## Calculated outward shift of the neighbours and maximum shift of a host atom of aluminium vacancies

Calculations with MACE-MPA-0 in MACE 0.3.16 supply the outward shift of the neighbours and maximum shift of a host atom of the 15 aluminium vacancies shown below.

```
crystal     crystal structure                                                                  defect  mean outward shift of neighbours (Å)  max. shift of a host atom (Å)
Sr2Al2GaGe               Pmm2                    Al vacancy (next to 2 Ga and 1 Ge), cell of 23 atoms                                 -0.03                          0.065
La3AlO                  Pm-3m                                            Al vacancy, cell of 39 atoms                                  0.07                          0.066
Al2Pd3                 I4/mmm                                            Al vacancy, cell of 24 atoms                                 -0.04                          0.074
AlBN2                    P3m1    Al vacancy, −1% biaxial strain in the (0001) plane, cell of 35 atoms                                  0.02                          0.162
Al6GaAs2P5                R3m                              Al vacancy (site 3 of 6), cell of 41 atoms                                 -0.14                          0.189
MnAlFe2                  Immm  Al vacancy, +0.75% biaxial strain in the (100) plane, cell of 31 atoms                                 -0.17                          0.191
AlAs              zinc blende                                            Al vacancy, cell of 31 atoms                                 -0.24                          0.240
GaAlN2                   C222   Al vacancy, −1.5% biaxial strain in the (110) plane, cell of 31 atoms                                  0.25                          0.246
GaAlSb2                 P-4m2                                            Al vacancy, cell of 31 atoms                                 -0.25                          0.263
Al4C3                    R-3m                              Al vacancy (site 2 of 2), cell of 27 atoms                                  0.18                          0.287
AlInAs2                   R3m                              Al vacancy (site 1 of 2), cell of 31 atoms                                 -0.20                          0.310
Al8As5P3                   Cm                              Al vacancy (site 1 of 8), cell of 31 atoms                                 -0.26                          0.318
ScAl3O6                    R3                              Al vacancy (site 1 of 3), cell of 39 atoms                                  0.19                          0.386
LaAl2BiO6               I-42m                                            Al vacancy, cell of 39 atoms                                  0.11                          0.598
Al7GaN8                  Pmm2                              Al vacancy (site 4 of 5), cell of 31 atoms                                  0.47                          0.825
```

Comparison of the outward shift of the neighbours with the maximum shift of a host atom reveals no consistent tendency in either direction.